## Arsenic-doped crystals: change in volume per atom and distance to the site's neighbours

For 20 arsenic-doped crystals, change in volume per atom and distance to the site's neighbours were calculated with PET-MAD-S 1.6, using UPET 0.3.1. The table gives the results.

```
crystal,crystal structure,defect,change in volume (%),mean distance to neighbours (Å)
InN,zinc blende,"As-doped, cell of 32 atoms",3.888,2.4901
Be4NiSi,F-43m,"As-doped, cell of 48 atoms",1.566,2.5520
CoSi2,fluorite,"As-doped, cell of 24 atoms",1.069,2.3140
CdS,zinc blende,"As-doped, cell of 32 atoms",0.948,2.5508
Si5Ge2Sn5,Pmm2,"As-doped, cell of 24 atoms",0.944,2.6023
RhGe,P2_13,"As-doped, cell of 32 atoms",0.754,2.8771
TaSi2,P6_222,"As-doped, cell of 27 atoms",0.713,2.8631
SiSn,Ama2,"As-doped, cell of 32 atoms",0.637,2.5041
ZrCuSi2,P4/nmm,"As-doped, −1% biaxial strain in the (001) plane, cell of 32 atoms",0.418,2.4550
V3Si,Pm-3n,"As-doped, cell of 32 atoms",0.236,2.6445
CaSiGe,R3m,"As-doped, cell of 36 atoms",0.028,2.5660
Si3Ge,P3,"As-doped, cell of 36 atoms",-0.034,2.4510
Si9Ge,I-4,"As-doped, cell of 40 atoms",-0.137,2.4339
Si5Ge3C2,Cm,"As-doped, cell of 30 atoms",-0.241,2.3463
Sn,P6_3/mmc,"As-doped, cell of 36 atoms",-0.610,2.7673
AuSn,Cmcm,"As-doped, −1.5% biaxial strain in the (11-20) plane, cell of 32 atoms",-0.640,2.8066
InAg6Sn,P4/mmm,"As-doped, cell of 32 atoms",-0.695,2.9549
SiGe2Sn3,P3m1,"As-doped, cell of 24 atoms",-1.011,2.6229
SrCuSb,P6_3/mmc,"As-doped, cell of 24 atoms",-1.827,2.4697
AlGaIn2N4,I-4,"As-doped, cell of 32 atoms",-1.882,1.9035
```

As-doped InAg6Sn has the largest distance to the site's neighbours in the table, 2.9549 Å. As-doped AlGaIn2N4 has the smallest, 1.9035 Å. In this table, change in volume per atom and distance to the site's neighbours show no clear relation. Split the table into the 6 crystals that contain tin and the rest. The mean distance to the site's neighbours is 2.7097 Å in the first group and 2.4941 Å in the second.